**Maximum atomic spin moment, density of states near the Fermi level and defect formation energy of point defects in crystals that contain cobalt**

I ran PBE calculations in the unnamed plane-wave code for 10 point defects in crystals that contain cobalt. The table gives their maximum atomic spin moment, density of states near the Fermi level and defect formation energy.

| crystal | crystal structure | defect | max. spin moment of an atom (μB) | DOS within 0.4 eV of the Fermi level (states/eV per atom) | defect formation energy (eV) |
|---|---|---|---|---|---|
| Fe4Co | I4/m | Co vacancy, cell of 24 atoms | 2.63 | 0.78 | 2.21 |
| Fe6Co5Ni | Pmmm | Co vacancy (site 3 of 3), cell of 23 atoms | 2.84 | 0.81 | 1.56 |
| Al2CoCu | P4/mmm | Al-on-Cu antisite, cell of 32 atoms | 0.51 | 0.37 | 0.92 |
| YGa5Co | P4/mmm | Co-on-Ga antisite (12-fold site), cell of 28 atoms | 1.19 | 0.42 | 0.76 |
| Fe3CoNi8 | Cmmm | Co-on-Fe antisite (next to 2 Co and 10 Ni), cell of 24 atoms | 2.87 | 0.92 | 0.45 |
| FeCo | R-3m | Fe-on-Co antisite, cell of 32 atoms | 2.64 | 1.17 | 0.28 |
| TiNbCo4 | F-43m | H interstitial, cell of 25 atoms | 0.49 | 1.45 | 0.25 |
| FeCoNiPt | P4/mmm | Ni-on-Pt antisite, cell of 32 atoms | 2.89 | 0.84 | 0.16 |
| MnCo2Ni | Pmm2 | Ni-on-Co antisite (next to 6 Co, 4 Mn and 2 Ni), cell of 32 atoms | 2.42 | 1.41 | −0.21 |
| CoO | R-3m | Co vacancy, cell of 27 atoms | 2.35 | 0.94 | −2.07 |

The defect formation energy ranges from −2.07 eV for the Co vacancy in CoO to 2.21 eV for the Co vacancy in Fe4Co. Defect formation energy and density of states near the Fermi level mostly move in opposite directions. Where the defect formation energy is higher, the density of states near the Fermi level is usually lower. Compare the H interstitial in TiNbCo4 with the Co vacancy in CoO. The H interstitial in TiNbCo4 has the higher defect formation energy of the two, 0.25 eV against −2.07 eV. Its density of states near the Fermi level is still higher, 1.45 states/eV per atom against 0.94 states/eV per atom. The Co vacancy in Fe4Co and the Al-on-Cu antisite in Al2CoCu also go against the tendency. With 2.21 eV against 0.92 eV, the Co vacancy in Fe4Co has the higher defect formation energy. Its density of states near the Fermi level of 0.78 states/eV per atom is still higher than the 0.37 states/eV per atom of the Al-on-Cu antisite in Al2CoCu. Averaged over the 5 crystals that contain iron, the defect formation energy is 0.93 eV. For the rest it is −0.07 eV. All defects here are neutral, and the energies assume atoms are exchanged with the pure elements.